Calculations with MACE-MPA-0, carried out in MACE, gave the mean nearest-neighbour distance and surface energy of 16 films that contain nickel shown in the table.

```
crystal,crystal structure,film,mean nearest-neighbour distance (Å),surface energy (J/m²)
VNiPt(010),Imm2,7.3 Å,2.5316,2.54
NiRuGe2(010),Pmc2_1,12.3 Å,2.4093,2.11
CoNi3Pd2(010),Amm2,7.5 Å,2.4385,1.90
FeNi2Pt(110),Imma,4.2 Å,2.4772,1.67
Ni2SiGe(100),Pmn2_1,10.2 Å,2.3075,1.58
ZnNi2Cu(110),Heusler,4.0 Å,2.4692,1.39
AlGa8Ni6(0001),R-3,9.7 Å,2.4622,1.32
TiNiSiGe(100),Pmn2_1,7.6 Å,2.4435,1.31
Sc2Ni2Sn(100),P4/mbm,10.7 Å,2.6137,1.29
MgNi4S6(0001),R-3,5.3 Å,2.2908,0.98
Al4NiHg(11-20),R-3m,4.1 Å,2.4694,0.95
NiCuAgSn(110),F-43m,8.9 Å,2.6461,0.76
Ni3Te2(010),P2_1/m,3.8 Å,2.4426,0.70
Ga2Ni3Sb2(001),C2/m,10.3 Å,2.4449,0.65
FeNiS4(110),P2/m,8.1 Å,2.2009,0.35
TlNi2S2(100),I4/mmm,7.4 Å,2.4022,0.12
```

The highest surface energy in the set belonged to VNiPt(010), at 2.54 J/m², while TlNi2S2(100) had the lowest surface energy, at 0.12 J/m². A comparison of the mean nearest-neighbour distance with the surface energy revealed no systematic connection for these crystals.

For the 3 crystals that contain sulfur, the surface energy averaged 0.48 J/m². The other crystals averaged 1.40 J/m². With 2.4385 Å and 2.4449 Å, CoNi3Pd2(010) and Ga2Ni3Sb2(001) hardly differed in mean nearest-neighbour distance. Their surface energy, however, was 1.90 J/m² and 0.65 J/m².